### Calculated mean nearest-neighbour distance and work function of films that contain gallium

Listed below are 8 films that contain gallium with their mean nearest-neighbour distance and work function, calculated in VASP at the PBEsol level.

| crystal | crystal structure | film | mean nearest-neighbour distance (Å) | work function (eV) |
|---|---|---|---|---|
| Ti2GaSeS2(100) | C2 | 14.1 Å | 2.4432 | 5.16 |
| LiGaAgPTe(110) | – | 10 Å, Ag at the surface | 2.5217 | 4.75 |
| Li2GaPTe(110) | P4/mmm | 10.1 Å | 2.5120 | 4.59 |
| GaSb(100) | I-4m2 | 16.3 Å | 2.7976 | 4.26 |
| Ga2AuBi3(11-20) | P6/mmm | 10.9 Å | 2.8937 | 4.21 |
| LiGaPd2(110) | Heusler | 8.4 Å | 2.5327 | 4.16 |
| LiGa3(111) | Cu3Au type | 7.0 Å | 2.8226 | 4.04 |
| LaGaGe(11-20) | – | 8 Å, Ge at the surface | 2.7383 | 3.88 |

Across the table, the work function mostly decreases as the mean nearest-neighbour distance increases. Compared with LaGaGe(11-20), Ga2AuBi3(11-20) has a larger mean nearest-neighbour distance (2.8937 Å against 2.7383 Å) but a work function that is larger (4.21 eV against 3.88 eV). This pair runs against the tendency. Ti2GaSeS2(100) shows the largest work function in the table, 5.16 eV. The smallest work function, 3.88 eV, belongs to LaGaGe(11-20).